## Maximum gap near the Fermi level, distance to the site's neighbours and maximum atomic spin moment across a set of point defects in crystals that contain chlorine

Using PBEsol in GPAW, maximum gap near the Fermi level, distance to the site's neighbours and maximum atomic spin moment were calculated for 7 point defects in crystals that contain chlorine, and the table gives the results.

| crystal | crystal structure | defect | max. gap near the Fermi level (eV) | mean distance to neighbours (Å) | max. spin moment of an atom (μB) |
|---|---|---|---|---|---|
| Cs2LiInCl4 | P4mm | Se-doped, cell of 32 atoms | 2.521 | 2.55 | 0.34 |
| PbCl2 | – | 12.5% Te, sheet | 2.108 | 3.12 | 0.27 |
| CsLi2Cl3 | Cmcm | Mn-doped, cell of 24 atoms | 1.532 | 2.52 | 3.60 |
| Na4BrCl3 | Pm-3m | Te-doped, cell of 32 atoms | 3.092 | 3.05 | 0.33 |
| CoCl2 | – | 14.3% Li, sheet | 0.908 | 2.47 | 2.50 |
| SrClF | P4/nmm | 12.5% O | 4.852 | 2.48 | 0.43 |
| Ca2AsCl | P3m1 | Cu-doped, +1.5% biaxial strain in the (0001) plane, cell of 36 atoms | 1.569 | 2.74 | 0.15 |

In most cases, the maximum atomic spin moment is smaller where the distance to the site's neighbours is larger. Compare PbCl2 with 12.5% Te with Cu-doped Ca2AsCl: PbCl2 with 12.5% Te has the larger distance to the site's neighbours, 3.12 Å against 2.74 Å, and still its maximum atomic spin moment (0.27 μB) is larger than that of Cu-doped Ca2AsCl (0.15 μB). Looking at the distance to the site's neighbours alone, the range runs from 2.47 Å for CoCl2 with 14.3% Li to 3.12 Å for PbCl2 with 12.5% Te. For CoCl2 with 14.3% Li and SrClF with 12.5% O, similar values of distance to the site's neighbours, 2.47 Å and 2.48 Å, come with distinct values of maximum atomic spin moment, 2.50 μB and 0.43 μB.